**A table of mean nearest-neighbour distance, bulk modulus, shear modulus and formation energy for crystals that contain oxygen**

Below are the mean nearest-neighbour distance, bulk modulus, shear modulus and formation energy of 9 crystals that contain oxygen. None of these numbers comes from experiment. They were all calculated in MACE at the MACE-MPA-0 level.

| crystal | structure | mean nearest-neighbour distance (Å) | bulk modulus (GPa) | shear modulus (GPa) | formation energy (eV/atom) |
|---|---|---|---|---|---|
| Mg4Zn3O7 | R3m | 2.135 | 160.59 | 81.7 | -2.23 |
| BaGe2PbO6 | Fm-3m | 2.138 | 159.01 | 90.5 | -1.83 |
| YAlO3 | R3 | 2.004 | 151.00 | 72.1 | -3.24 |
| LaYNb2O8 | C2 | 1.989 | 120.49 | 47.6 | -3.27 |
| Mg6ZnCdO8 | Cm | 1.996 | 111.12 | 40.7 | -2.40 |
| MgTi2ZnO6 | Cm | 1.872 | 106.99 | 48.7 | -2.76 |
| Mg4ZnCdO6 | P1 | 2.002 | 106.51 | 37.6 | -2.29 |
| Sc2TeO6 | R-3 | 1.957 | 43.72 | 38.0 | -2.53 |
| Na6CuAuO4 | Cmmm | 2.117 | 37.76 | 15.3 | -1.21 |

The formation energy and the mean nearest-neighbour distance tend to rise together in this table. A crystal with a higher formation energy will most often have a larger mean nearest-neighbour distance. A few may break the pattern. Not every pair follows the trend. For Mg6ZnCdO8 the formation energy is -2.40 eV/atom and the mean nearest-neighbour distance is 1.996 Å. For YAlO3 they are -3.24 eV/atom and 2.004 Å. So Mg6ZnCdO8 has the higher formation energy, but its mean nearest-neighbour distance is smaller. Which crystal has the largest mean nearest-neighbour distance? It is BaGe2PbO6, at 2.138 Å. The smallest belongs to MgTi2ZnO6, at 1.872 Å.